Calculated maximum atomic spin moment and maximum gap near the Fermi level are given for 10 point defects in crystals that contain nitrogen. The calculations were done with rSCAN in VASP. For the structures, an earlier relaxation with r2SCAN was used.

```
crystal       crystal structure                                      defect  max. spin moment of an atom (μB)  max. gap near the Fermi level (eV)
YScInN3                      Cm                   C-doped, cell of 24 atoms                               0.3                                0.87
Ge3N4                      P31c  Ge vacancy (site 2 of 2), cell of 27 atoms                               0.7                                0.96
Al6P5N                     P31m            N interstitial, cell of 37 atoms                               0.3                                0.86
ScAlN2                     P3m1                   O-doped, cell of 36 atoms                               0.1                                3.46
MgSiN2                    I-42d            N interstitial, cell of 33 atoms                               0.5                                1.31
CaLiN                      Pnma         Ca-on-Li antisite, cell of 24 atoms                               0.1                                1.65
ZnH8Br2N4                  C2/m          N-on-Br antisite, cell of 30 atoms                               1.2                                1.97
HfSi2Ge2SnN8                 P1  Ge vacancy (site 1 of 2), cell of 27 atoms                               0.5                                0.91
BN                  zinc blende                  Cd-doped, cell of 54 atoms                               0.1                                3.85
BaC2S2N2                   C2/c                 C vacancy, cell of 27 atoms                               0.7                                1.80
```

A clear link between maximum atomic spin moment and maximum gap near the Fermi level is not seen here. At the top of the range in maximum gap near the Fermi level stands Cd-doped BN, with 3.85 eV. At the bottom stands the N interstitial in Al6P5N, with 0.86 eV.